### Computed mean nearest-neighbour distance and density, crystals that contain silicon

Given: the mean nearest-neighbour distance and density of 14 crystals that contain silicon, as calculated with SevenNet-0 in SevenNet 0.13.0. The mean atomic mass is not a calculated result. It follows from the formula.

```
crystal              mean nearest-neighbour distance (Å)  density (g/cm³)  mean atomic mass (u)
HfTaSi4 (Pmma)                                      2.56             8.29                 78.63
HfSi2 (Cmcm)                                        2.57             7.91                 78.22
La2Ti3AuSi4 (P-4m2)                                 2.69             6.13                 73.07
HfTiSi2Ge2 (C2)                                     2.62             7.38                 71.30
Zn3Ni4Si3 (Pm)                                      2.36             6.63                 51.52
SiGe (P-6m2)                                        2.41             3.81                 50.36
CoNi3Si2 (Pmc2_1)                                   2.31             7.40                 48.53
BaCaSi4 (C222_1)                                    2.66             3.41                 48.29
CoNiRu2Si8 (R-3m)                                   2.35             5.31                 45.37
CdCu2SiO4 (Pmn2_1)                                  1.81             5.53                 41.45
SiGe2SnO8 (P3)                                      1.71             3.05                 35.00
SiGeO4 (Cmmm)                                       1.82             5.14                 27.45
Si7GeC8 (P3m1)                                      1.90             3.54                 22.83
SiCO4 (P2_1)                                        1.43             2.60                 17.35
```

- The largest mean nearest-neighbour distance belongs to La2Ti3AuSi4, at 2.69 Å, and the smallest mean nearest-neighbour distance to SiCO4, at 1.43 Å.
- Where the mean atomic mass is higher, the mean nearest-neighbour distance tends to be larger as well.
- Compare HfTaSi4 and BaCaSi4: HfTaSi4 has the higher mean atomic mass (78.63 u, 48.29 u), but the smaller mean nearest-neighbour distance (2.56 Å, 2.66 Å).
- The tendency fails for CdCu2SiO4 and Si7GeC8 too. With 41.45 u against 22.83 u, the mean atomic mass of CdCu2SiO4 is higher, yet its mean nearest-neighbour distance, 1.81 Å, is smaller than the 1.90 Å found for Si7GeC8.